We calculated the effective hole mass, effective electron mass and band gap for 13 crystals that contain oxygen, using LDA+U in VASP 6.6.1, and collected the results in the table that follows. The starting point is a set of structures relaxed with PBEsol, a different method from the one behind these results.

| crystal | hole mass (mₑ) | electron mass (mₑ) | band gap (eV) |
|---|---|---|---|
| SiCO4 (P2_1) | 2.48 | 0.593 | 6.2 |
| Sr3TeO6 (R-3) | 1.92 | 0.445 | 3.2 |
| ZrTiPb2O6 (Cm) | 0.53 | 0.342 | 2.7 |
| ZnCr2O4 (I4_1/amd) | 2.05 | 0.839 | 2.6 |
| ZrTiPb2O6 (P4/mmm) | 0.43 | 0.267 | 2.2 |
| In2Pb3O5F2 (I4/mmm) | 0.76 | 0.479 | 1.8 |
| ZrCuWO6 (P4_2nm) | 2.08 | 2.430 | 1.6 |
| ZrTiSn2O6 (P4/mmm) | 0.35 | 0.245 | 1.5 |
| Y2Mn2O7 (Fd-3m) | 1.51 | 0.843 | 1.3 |
| TiTeO4 (Cmmm) | 2.05 | 0.449 | 1.1 |
| Mg2Pt3O8 (P6_3mc) | 4.06 | 1.339 | 1.0 |
| SnTeO4 (Cmmm) | 0.61 | 0.442 | 0.6 |
| GeTeO4 (Cmmm) | 0.55 | 0.852 | 0.5 |

There is a tendency here: where the effective hole mass is larger, the effective electron mass is usually larger too. The tendency does not hold for every pair. TiTeO4 has the larger effective hole mass (2.05 mₑ against 0.55 mₑ for GeTeO4), yet its effective electron mass of 0.449 mₑ is smaller than that of GeTeO4, at 0.852 mₑ. Mg2Pt3O8 comes out with the largest effective hole mass in the table, 4.06 mₑ, while ZrTiSn2O6 has the smallest, 0.35 mₑ.